## Point defects in crystals that contain calcium compared by change in volume per atom and distance to the site's neighbours

For this exercise we calculated the change in volume per atom and distance to the site's neighbours of 7 point defects in crystals that contain calcium with PBE, using the unnamed plane-wave code, and collected the results in the table.

| crystal | crystal structure | defect | change in volume (%) | mean distance to neighbours (Å) |
|---|---|---|---|---|
| CaTl | CsCl type | 12.5% Hf | -3.5 | 3.1919 |
| BaCaCd4Sb4 | P2/m | 12.5% Ga | -0.3 | 3.1111 |
| Ca2InN | Cmcm | S-doped, cell of 32 atoms | 2.5 | 2.7089 |
| CaZn2Sb2 | P-3m1 | Cu-doped, cell of 30 atoms | -1.1 | 2.6921 |
| CaHgGeSe3 | P-6 | Al-doped, cell of 36 atoms | -2.0 | 2.3130 |
| Ca2NbBiO6 | Amm2 | W-doped, cell of 40 atoms | -0.1 | 1.8326 |
| Ca2In2O5 | Ima2 | Ge-doped, cell of 36 atoms | -0.4 | 1.8211 |

The distance to the site's neighbours is largest for CaTl with 12.5% Hf, at 3.1919 Å, and smallest for Ge-doped Ca2In2O5, at 1.8211 Å. For these crystals, the change in volume per atom and the distance to the site's neighbours appear to vary independently of each other.